Calculated volume per atom, formation energy and density for crystals of space group P-6m2 that contain germanium

The table below lists the volume per atom, formation energy and density of 14 crystals of space group P-6m2 that contain germanium, calculated with PBE in VASP 6.6.1. The mean atomic mass needs no calculation, since the formula alone fixes it.

| crystal | mean atomic mass (u) | volume per atom (Å³) | formation energy (eV/atom) | density (g/cm³) |
|---|---|---|---|---|
| CdAu2Pt2Ge | 162 | 17.45 | −0.096 | 15.373 |
| Pt8SiGe3 | 151 | 15.87 | −0.283 | 15.749 |
| MgAu4Ge | 147 | 18.17 | −0.193 | 13.475 |
| CdAu2Ru2Ge | 130 | 16.48 | 0.279 | 13.120 |
| Ge2Pb | 117 | 29.99 | 0.237 | 6.505 |
| Pd8SiGe3 | 91 | 15.16 | −0.416 | 10.015 |
| Ge2Sn | 88 | 27.90 | 0.062 | 5.236 |
| NdMn6SiGe5 | 67 | 14.52 | −0.305 | 7.608 |
| MnFeNi2Ge2 | 62 | 12.46 | −0.198 | 8.294 |
| TiCo6SiGe5 | 61 | 12.77 | −0.340 | 7.931 |
| Ni8SiGe3 | 60 | 11.73 | −0.332 | 8.442 |
| Al2Ni7Ge2 | 55 | 12.45 | −0.372 | 7.399 |
| MgCo6Si3Ge3 | 52 | 12.52 | −0.365 | 6.939 |
| Ti4SiGe | 49 | 15.46 | −0.591 | 5.230 |

Looking at the volume per atom, Ni8SiGe3 is at the low end of the table with 11.73 Å³ and Ge2Pb at the high end with 29.99 Å³. Crystals with a higher mean atomic mass mostly have a larger volume per atom as well. It does not hold for MnFeNi2Ge2 and Ti4SiGe. Here the crystal with the higher mean atomic mass, MnFeNi2Ge2 (62 u against 49 u), is also the one whose volume per atom is smaller (12.46 Å³ against 15.46 Å³). In the series Ni8SiGe3 11.73 Å³, Pd8SiGe3 15.16 Å³, Pt8SiGe3 15.87 Å³, only one element changes, moving down its group, and the volume per atom goes up at every step.